The table below collects the density and density of states near the Fermi level for 12 crystals of space group R-3m, computed with PBE in SIESTA 5.4.2.

```
crystal     density (g/cm³)  DOS within 0.2 eV of the Fermi level (states/eV per atom)
Ga2TeN                 6.41                                                      0.409
CuAuO2                 8.25                                                      0.507
Mg3In2                 4.13                                                      0.466
GaPb                   8.46                                                      0.460
Ga5Bi                  6.51                                                      0.417
In5Bi                  6.50                                                      0.310
FePt                  14.68                                                      0.850
Sc                     3.04                                                      1.948
Ti4MoN5                6.08                                                      0.446
ZrHf2Nb2N5            10.16                                                      0.370
LiY3Mg2Pd2             4.65                                                      0.844
InNi                   8.77                                                      0.511
```

Here the density doesn't say much about the density of states near the Fermi level, and the two don't line up in any clear way. Of all the crystals here, FePt gives the highest density, 14.68 g/cm³, and Sc the lowest density, 3.04 g/cm³.